Here 16 crystals of three elements are listed with Poisson's ratio, Young's modulus, elastic constant C12 and elastic constant C13. These values were calculated in UPET with PET-OMAD-S.

| crystal | structure | Poisson's ratio | Young's modulus (GPa) | C12 (GPa) | C13 (GPa) |
|---|---|---|---|---|---|
| MgTiO3 | R-3 | 0.28 | 223.2 | 140.59 | 90 |
| SiGe3S8 | R-3m | 0.21 | 104.8 | 30.65 | 25 |
| BaW2O6 | P-31m | 0.37 | 61.3 | 94.69 | 65 |
| Sc4In3N7 | R3m | 0.25 | 287.3 | 111.03 | 96 |
| CaCd2Sb2 | P-3m1 | 0.32 | 48.1 | 35.02 | 24 |
| LiInTe2 | I-42d | 0.31 | 31.1 | 21.09 | 22 |
| CdGeP2 | I-42d | 0.30 | 86.5 | 58.14 | 56 |
| Mg5Te3Se2 | R3m | 0.37 | 28.9 | 31.65 | 26 |
| GaAlN2 | R-3m | 0.24 | 395.9 | 134.25 | 96 |
| Ga7Sb4As3 | R3m | 0.26 | 76.9 | 31.38 | 27 |
| InCuAu2 | P3m1 | 0.41 | 62.5 | 102.30 | 111 |
| CuSbS2 | R-3m | 0.38 | 60.7 | 72.24 | 71 |
| Ti3Ta2Al11 | P4mm | 0.23 | 182.6 | 93.23 | 62 |
| Pb2SeS | P4/mmm | 0.30 | 61.3 | 58.72 | 10 |
| Al2BAs3 | P3m1 | 0.27 | 109.9 | 46.60 | 44 |
| BeCd2Se3 | I-4m2 | 0.34 | 55.9 | 30.87 | 50 |

The Poisson's ratio and the Young's modulus tend to move in opposite directions in this table. Compare InCuAu2 with LiInTe2. The Poisson's ratio of InCuAu2 is higher: 0.41 against 0.31. The Young's modulus of InCuAu2 is higher: 62.5 GPa against 31.1 GPa. Another departure from the tendency involves MgTiO3 and SiGe3S8. Of the two, MgTiO3 has the higher Poisson's ratio (0.28 versus 0.21). Its Young's modulus is higher, however, with 223.2 GPa versus 104.8 GPa for SiGe3S8. The mean Poisson's ratio is 0.25 for crystals that contain aluminium. There are 3 of them. The remaining crystals average 0.32. Of the crystals in the table, InCuAu2 has the highest Poisson's ratio, at 0.41. The lowest Poisson's ratio belongs to SiGe3S8, at 0.21.